## Table of mean nearest-neighbour distance and surface energy for films that contain indium

The table below lists mean nearest-neighbour distance and surface energy for 16 films that contain indium, calculated with PET-OMAD-S+D3(BJ) in UPET.

```json
[
  {"crystal": "Ga3InN4(010)", "crystal structure": "Cm", "film": "4.9 Å", "mean nearest-neighbour distance (Å)": 1.90, "surface energy (J/m²)": 2.042},
  {"crystal": "ScAlIn2N4(010)", "crystal structure": "Cm", "film": "8.5 Å", "mean nearest-neighbour distance (Å)": 1.96, "surface energy (J/m²)": 1.926},
  {"crystal": "Sc2AlInN4(11-20)", "crystal structure": "P3m1", "film": "6.9 Å", "mean nearest-neighbour distance (Å)": 1.97, "surface energy (J/m²)": 1.894},
  {"crystal": "GaInN2(11-20)", "crystal structure": "R-3m", "film": "6.3 Å", "mean nearest-neighbour distance (Å)": 2.02, "surface energy (J/m²)": 1.995},
  {"crystal": "In2O3(10-11)", "crystal structure": "R-3c", "film": "6.9 Å", "mean nearest-neighbour distance (Å)": 2.10, "surface energy (J/m²)": 1.293},
  {"crystal": "InN(110)", "crystal structure": "zinc blende", "film": "8.8 Å", "mean nearest-neighbour distance (Å)": 2.11, "surface energy (J/m²)": 1.822},
  {"crystal": "ScInN2(110)", "crystal structure": "P4/mmm", "film": "4.6 Å", "mean nearest-neighbour distance (Å)": 2.18, "surface energy (J/m²)": 1.524},
  {"crystal": "Sc5InN6(100)", "crystal structure": "C2/m", "film": "13.7 Å", "mean nearest-neighbour distance (Å)": 2.20, "surface energy (J/m²)": 1.987},
  {"crystal": "YIn2N3(010)", "crystal structure": "Immm", "film": "7.2 Å", "mean nearest-neighbour distance (Å)": 2.30, "surface energy (J/m²)": 1.396},
  {"crystal": "AlInP2(100)", "crystal structure": "Pmn2_1", "film": "4.0 Å", "mean nearest-neighbour distance (Å)": 2.35, "surface energy (J/m²)": 0.923},
  {"crystal": "Al2InP3(010)", "crystal structure": "Imm2", "film": "5.9 Å", "mean nearest-neighbour distance (Å)": 2.36, "surface energy (J/m²)": 1.295},
  {"crystal": "Al3In2As4P(010)", "crystal structure": "Imm2", "film": "4.1 Å", "mean nearest-neighbour distance (Å)": 2.42, "surface energy (J/m²)": 0.840},
  {"crystal": "Ga2In3AsP4(010)", "crystal structure": "Imm2", "film": "8.1 Å", "mean nearest-neighbour distance (Å)": 2.43, "surface energy (J/m²)": 0.975},
  {"crystal": "AlGaInAs3(010)", "crystal structure": "Imm2", "film": "4.1 Å", "mean nearest-neighbour distance (Å)": 2.45, "surface energy (J/m²)": 0.794},
  {"crystal": "Al3In2As5(100)", "crystal structure": "Imm2", "film": "4.1 Å", "mean nearest-neighbour distance (Å)": 2.45, "surface energy (J/m²)": 0.822},
  {"crystal": "InAs(110)", "crystal structure": "zinc blende", "film": "17.2 Å", "mean nearest-neighbour distance (Å)": 2.60, "surface energy (J/m²)": 0.778}
]
```

The mean nearest-neighbour distance is largest for InAs(110), with 2.60 Å, and smallest for Ga3InN4(010), with 1.90 Å. On the whole, the surface energy falls as the mean nearest-neighbour distance rises: where the mean nearest-neighbour distance is larger, the surface energy is mostly lower. Sc5InN6(100) and In2O3(10-11) go against this tendency. Sc5InN6(100) has the larger mean nearest-neighbour distance (2.20 Å against 2.10 Å), yet its surface energy is higher (1.987 J/m² against 1.293 J/m²). Although In2O3(10-11) and InN(110) share nearly the same mean nearest-neighbour distance (2.10 Å, 2.11 Å), they differ clearly in surface energy (1.293 J/m², 1.822 J/m²).